### Record of ionisation energy and minimum direct gap for single layers

The table below lists the ionisation energy and minimum direct gap of 9 single layers, all calculated with r2SCAN in VASP. The crystal structures had been relaxed with r2SCAN+rVV10 before these calculations.

| crystal | ionisation energy (eV) | minimum direct gap (eV) |
|---|---|---|
| BN | 6.03 | 5.437 |
| SnTe | 4.19 | 0.964 |
| WS2 | 5.91 | 1.965 |
| PdS2 | 5.72 | 1.882 |
| TlI | 5.41 | 3.243 |
| Hg2MoO4 | 7.30 | 2.818 |
| GeSnSb4Te8 | 4.78 | 0.801 |
| WTe2 | 4.85 | 1.162 |
| SnSe | 4.60 | 1.504 |

The table showed a tendency for the minimum direct gap to be larger in crystals whose ionisation energy was higher. Against this tendency, the minimum direct gap of WS2 (1.965 eV) was smaller than that of TlI (3.243 eV), even though WS2 had the higher ionisation energy (5.91 eV against 5.41 eV).

Of the crystals in the table, Hg2MoO4 had the highest ionisation energy (7.30 eV) and SnTe the lowest ionisation energy (4.19 eV). The 3 crystals that contain tin had a mean ionisation energy of 4.52 eV. The others had a mean of 5.87 eV.